The table below lists the minimum direct gaps of 8 crystals of two elements, calculated with WC in Quantum ESPRESSO 7.5. The underlying structures are those obtained from an earlier relaxation with HSE06. Unlike the other columns, the mean atomic mass is derived from the formula alone and not from the calculations.

| crystal | structure | minimum direct gap (eV) | mean atomic mass (u) |
|---|---|---|---|
| BaO2 | I4/mmm | 2.071 | 56 |
| In2O3 | R-3c | 1.137 | 56 |
| ZrO2 | P2_1/c | 3.700 | 41 |
| Ga2O3 | R-3c | 2.951 | 37 |
| Al2O3 | R-3c | 6.131 | 20 |
| SiO2 | C222_1 | 5.768 | 20 |
| SiO2 | P6_3/mmc | 5.652 | 20 |
| Li2O | Pnma | 5.713 | 10 |

The data suggest an inverse link between mean atomic mass and minimum direct gap, in the sense that a smaller minimum direct gap is mostly found together with a higher mean atomic mass. A counterexample is provided by Al2O3 and Li2O. The former has the higher mean atomic mass, 20 u as opposed to 10 u, but the larger minimum direct gap, 6.131 eV as opposed to 5.713 eV. The sequence Al2O3 6.131 eV, Ga2O3 2.951 eV, In2O3 1.137 eV follows one element down its group while the other elements stay the same. Over this sequence the minimum direct gap goes down at each step. The minimum direct gap ranges from 1.137 eV for In2O3 to 6.131 eV for Al2O3.